The table lists the formation energy and mean nearest-neighbour distance of 10 crystals that contain thallium, calculated with LDA in GPAW. The mean atomic mass follows from the formula alone and does not come from the calculations.

```json
[
  {"crystal": "Cs2InTlF6", "structure": "Fm-3m", "formation energy (eV/atom)": -2.68, "mean atomic mass (u)": 69.9, "mean nearest-neighbour distance (Å)": 2.346},
  {"crystal": "Y2TlAg", "structure": "Heusler", "formation energy (eV/atom)": -0.46, "mean atomic mass (u)": 122.5, "mean nearest-neighbour distance (Å)": 3.135},
  {"crystal": "Tl4Bi3Sb", "structure": "I4/mmm", "formation energy (eV/atom)": 0.02, "mean atomic mass (u)": 195.8, "mean nearest-neighbour distance (Å)": 3.297},
  {"crystal": "AlTlAsP", "structure": "R3m", "formation energy (eV/atom)": -0.14, "mean atomic mass (u)": 84.3, "mean nearest-neighbour distance (Å)": 2.466},
  {"crystal": "CsTlF3", "structure": "Fm-3m", "formation energy (eV/atom)": -2.40, "mean atomic mass (u)": 78.9, "mean nearest-neighbour distance (Å)": 2.413},
  {"crystal": "Al2TlP3", "structure": "I-4m2", "formation energy (eV/atom)": -0.33, "mean atomic mass (u)": 58.5, "mean nearest-neighbour distance (Å)": 2.392},
  {"crystal": "AlTlAsP", "structure": "P3m1", "formation energy (eV/atom)": -0.13, "mean atomic mass (u)": 84.3, "mean nearest-neighbour distance (Å)": 2.469},
  {"crystal": "Mg3Hf3Tl2", "structure": "Amm2", "formation energy (eV/atom)": -0.02, "mean atomic mass (u)": 127.1, "mean nearest-neighbour distance (Å)": 2.945},
  {"crystal": "Tl2TeCl6", "structure": "Fm-3m", "formation energy (eV/atom)": -0.96, "mean atomic mass (u)": 83.2, "mean nearest-neighbour distance (Å)": 2.712},
  {"crystal": "LuTl3", "structure": "Cu3Au type", "formation energy (eV/atom)": -0.25, "mean atomic mass (u)": 197.0, "mean nearest-neighbour distance (Å)": 3.230}
]
```

There is a tendency for a higher formation energy to go with a higher mean atomic mass. One counterexample is Al2TlP3, whose formation energy of -0.33 eV/atom is higher than that of CsTlF3 (-2.40 eV/atom), although its mean atomic mass, 58.5 u, is lower than the 78.9 u of CsTlF3. AlTlAsP (P3m1) is another exception: it has the higher formation energy (-0.13 eV/atom against -0.25 eV/atom for LuTl3), yet its mean atomic mass is lower, at 84.3 u compared with 197.0 u.